For 16 crystals that contain titanium, the volume per atom and density below were calculated with PET-OMAD-S in UPET 0.3.1. No calculation enters the mean atomic mass, which follows from the formula.

| crystal | mean atomic mass (u) | volume per atom (Å³) | density (g/cm³) |
|---|---|---|---|
| Ti2SiGe (C2/m) | 49.11 | 14.9 | 5.49 |
| TiVCN (R3m) | 31.21 | 9.1 | 5.72 |
| TiPdSi2 (Pmc2_1) | 52.61 | 14.5 | 6.04 |
| Ba3ZrTi2O9 (Cmmm) | 49.53 | 13.2 | 6.21 |
| ZrTi2N3 (P-3m1) | 38.16 | 10.1 | 6.27 |
| Ti2TaMoSi4 (Pmm2) | 60.62 | 14.7 | 6.87 |
| HfTiWSi6 (P2) | 64.30 | 14.2 | 7.50 |
| TiNbIr2O8 (Cmmm) | 54.43 | 10.8 | 8.34 |
| TiNb2Mo3N6 (P3m1) | 50.46 | 10.0 | 8.37 |
| HfTi2CN2 (Immm) | 52.37 | 10.3 | 8.46 |
| Ti2NiPtGe2 (P-4m2) | 82.46 | 16.0 | 8.57 |
| Ti3Pt3SiGe2 (I-4m2) | 100.24 | 17.0 | 9.77 |
| TiTa5Si3C3 (Cm) | 89.41 | 13.6 | 10.91 |
| TiPt (CsCl type) | 121.47 | 15.4 | 13.06 |
| TiTaRuW (F-43m) | 128.43 | 15.3 | 13.93 |
| TiTa2W (C2/c) | 148.40 | 16.7 | 14.79 |

The highest density belongs to TiTa2W, the lowest to Ti2SiGe. As a rule, a higher density goes with a higher mean atomic mass in this table. One exception: TiNb2Mo3N6 has a higher density than Ti2TaMoSi4 (8.37 g/cm³ against 6.87 g/cm³), while its mean atomic mass is lower (50.46 u against 60.62 u). Why Ti2TaMoSi4 is less dense than TiNb2Mo3N6: its volume per atom is 14.7 Å³, against 10.0 Å³. This more than offsets its heavier atoms, as density equals mean atomic mass divided by volume per atom. The 3 crystals that contain tungsten have a mean density of 12.07 g/cm³, the others one of 8.01 g/cm³.